Here we compare 8 oxygen-doped crystals by their substitution energy, maximum atomic spin moment and maximum gap near the Fermi level. The values are not measured but calculated, with PBE in Quantum ESPRESSO.

| crystal | crystal structure | defect | substitution energy (eV) | max. spin moment of an atom (μB) | max. gap near the Fermi level (eV) |
|---|---|---|---|---|---|
| CaF2 | fluorite | O-doped, cell of 24 atoms | 4.551 | 0.8 | 5.80 |
| Cs3AlF6 | Fm-3m | O-doped, cell of 40 atoms | 4.156 | 0.7 | 4.54 |
| MgF2 | P4_2/mnm | O-doped, +1.5% biaxial strain in the (001) plane, cell of 24 atoms | 3.863 | 0.8 | 4.42 |
| Ca3PbF8 | Pm-3m | O-doped, cell of 24 atoms | 3.582 | 0.5 | 4.09 |
| GaAl3N4 | Pm | O-doped, cell of 32 atoms | -0.524 | 0.1 | 2.33 |
| Na3Ag2Cl5 | R-3m | O-doped, cell of 30 atoms | 2.730 | 0.8 | 2.28 |
| KAuF4 | I4/mcm | O-doped, cell of 24 atoms | 2.797 | 0.7 | 0.86 |
| B4P3N | P-43m | O-doped, cell of 32 atoms | -0.009 | 0.1 | 0.45 |

The highest substitution energy in the table belongs to O-doped CaF2, at 4.551 eV, and the lowest to O-doped GaAl3N4, at -0.524 eV. There is a tendency for substitution energy and maximum gap near the Fermi level to go together: a higher substitution energy generally comes with a larger maximum gap near the Fermi level. Not every pair fits, however. For O-doped KAuF4 and O-doped GaAl3N4 the substitution energy is 2.797 eV and -0.524 eV, and the maximum gap near the Fermi level is 0.86 eV and 2.33 eV, so the higher substitution energy here goes with the smaller maximum gap near the Fermi level. Dividing the table into the 5 crystals that contain fluorine and those that do not gives mean substitution energy values of 3.790 eV and 0.732 eV respectively.

The defect energies are for neutral defects, with atoms exchanged with the pure elements.